Mean nearest-neighbour distance and surface energy across a set of films that contain niobium

Below are the mean nearest-neighbour distance and surface energy of 10 films that contain niobium. All values were calculated with PET-OMAD-S using UPET 0.3.1.

| crystal | crystal structure | film | mean nearest-neighbour distance (Å) | surface energy (J/m²) |
|---|---|---|---|---|
| NbMo2(100) | Fmmm | 8.0 Å | 2.5594 | 3.271 |
| Nb2AsP(100) | Pmm2 | 8.4 Å | 2.5036 | 2.408 |
| NbV2Si6(001) | C222 | 6.4 Å | 2.4928 | 2.212 |
| NbP(110) | I4_1md | 10.6 Å | 2.4714 | 2.383 |
| NbC(110) | rock salt | 9.4 Å | 2.1537 | 3.182 |
| TaNbN2(10-10) | P-3m1 | 10.0 Å | 2.1520 | 1.972 |
| TiNbC2(110) | P4/mmm | 8.8 Å | 2.1268 | 1.707 |
| TiNbN2(001) | I4_1/amd | 4.3 Å | 2.0969 | 1.121 |
| NbO2(001) | C2/m | 6.3 Å | 1.9418 | 1.010 |
| TaNbO5(010) | P2_1/m | 3.8 Å | 1.8549 | 0.610 |

The surface energy is highest for NbMo2(100) and lowest for TaNbO5(010), with values of 3.271 J/m² and 0.610 J/m². As a rough rule here, the larger the mean nearest-neighbour distance, the higher the surface energy. A case that breaks the pattern is NbV2Si6(001) next to NbC(110). Its mean nearest-neighbour distance is larger, 2.4928 Å compared with 2.1537 Å, and still its surface energy is lower, 2.212 J/m² compared with 3.182 J/m². NbC(110) and TiNbC2(110) have almost the same mean nearest-neighbour distance (2.1537 Å and 2.1268 Å), but their surface energy differs clearly, 3.182 J/m² against 1.707 J/m².